Calculated electron affinity and minimum direct gap for films that contain zirconium

Listed below are electron affinity and minimum direct gap of 13 films that contain zirconium. All values were calculated with PBEsol using Quantum ESPRESSO.

| crystal | crystal structure | film | electron affinity (eV) | minimum direct gap (eV) |
|---|---|---|---|---|
| Zr3Hf3S4O8(001) | – | 8 Å, S at the surface | 4.876 | 2.05 |
| Zr5Ti5S2O18(100) | – | 10 Å, S at the surface | 4.834 | 2.35 |
| Zr3Sn2O10(001) | – | 8 Å, Sn at the surface | 4.548 | 1.62 |
| ZrGeTe4(110) | Cmc2_1 | 7.7 Å | 4.220 | 0.60 |
| ZrCu2WO6(11-20) | R-3 | 5.2 Å | 3.960 | 1.71 |
| ZrGe2O6(10-11) | – | 12 Å, O at the surface | 3.932 | 3.26 |
| SrZrBi2(11-20) | R-3m | 4.3 Å | 3.464 | 0.73 |
| Zr3Si3N6Cl2F4(010) | – | 7 Å, Cl at the surface | 3.169 | 2.81 |
| SrZrO3(001) | Pnma | 8.6 Å | 2.273 | 3.57 |
| ZrO2(100) | P4_2/nmc | 5.4 Å | 2.174 | 2.59 |
| ZrHfO4(001) | P2/c | 5.3 Å | 2.142 | 3.78 |
| Li2ZrF6(10-10) | P-31m | 8.6 Å | 1.962 | 6.88 |
| BaSrZr2O6(100) | I-42m | 5.8 Å | 1.377 | 3.80 |

Of all entries, Zr3Hf3S4O8(001) has the largest electron affinity (4.876 eV) and BaSrZr2O6(100) the smallest (1.377 eV). Minimum direct gap and electron affinity tend to move in opposite directions in this table. Zr5Ti5S2O18(100) and SrZrBi2(11-20) go against this tendency. The minimum direct gap of Zr5Ti5S2O18(100) is 2.35 eV and that of SrZrBi2(11-20) is 0.73 eV, but the electron affinity of Zr5Ti5S2O18(100), 4.834 eV, is larger than that of SrZrBi2(11-20), 3.464 eV. Zr3Hf3S4O8(001) and ZrGeTe4(110) are also an exception: Zr3Hf3S4O8(001) has the larger minimum direct gap (2.05 eV against 0.60 eV), yet its electron affinity is larger (4.876 eV against 4.220 eV). The 3 crystals that contain strontium have a mean electron affinity of 2.371 eV, the others one of 3.582 eV.